Computed minimum direct gaps of crystals that contain sodium

For 14 crystals that contain sodium, the table gives the minimum direct gaps. These values come from calculations with r2SCAN, carried out in GPAW. For the structures themselves we relied on a previous relaxation with PBE. The mean atomic mass is not a calculated result. It follows directly from the formula.

| crystal | structure | minimum direct gap (eV) | mean atomic mass (u) |
|---|---|---|---|
| K3NaCr2O8 | P-3m1 | 3.2 | 27 |
| NaNbO3 | cubic perovskite | 2.8 | 33 |
| Na4Ag2SbAs | Amm2 | 1.0 | 63 |
| Ba2NaLiAs2 | P-62m | 1.1 | 76 |
| Na6BiAs | P-6m2 | 0.2 | 53 |
| NaAgCl2 | P3m1 | 2.5 | 50 |
| Na4BrCl3 | I4/mmm | 5.5 | 35 |
| NaS | P-62m | 2.0 | 28 |
| Cs2NaInCl6 | Fm-3m | 3.6 | 62 |
| Ba2NaLiBi2 | P-62m | 0.9 | 120 |
| Ba2NaLiSb2 | P-62m | 1.1 | 91 |
| NaH6SeO6F | R3 | 4.0 | 15 |
| NaLiTaNbO6 | R3 | 3.7 | 40 |
| Ba2NaLiP2 | P-62m | 1.1 | 61 |

The largest minimum direct gap in the table belongs to Na4BrCl3, at 5.5 eV, and the smallest to Na6BiAs, at 0.2 eV. The mean atomic mass and the minimum direct gap tend to run against each other. Where the mean atomic mass is higher, the minimum direct gap is mostly smaller.

The tendency does not always hold. For Ba2NaLiAs2 the mean atomic mass is 76 u, for Na6BiAs it is 53 u. The minimum direct gap of Ba2NaLiAs2 is 1.1 eV, which is larger than the 0.2 eV of Na6BiAs. Averaged over the 3 crystals that contain arsenic, the minimum direct gap comes to 0.8 eV. For the remaining crystals the mean is 2.8 eV.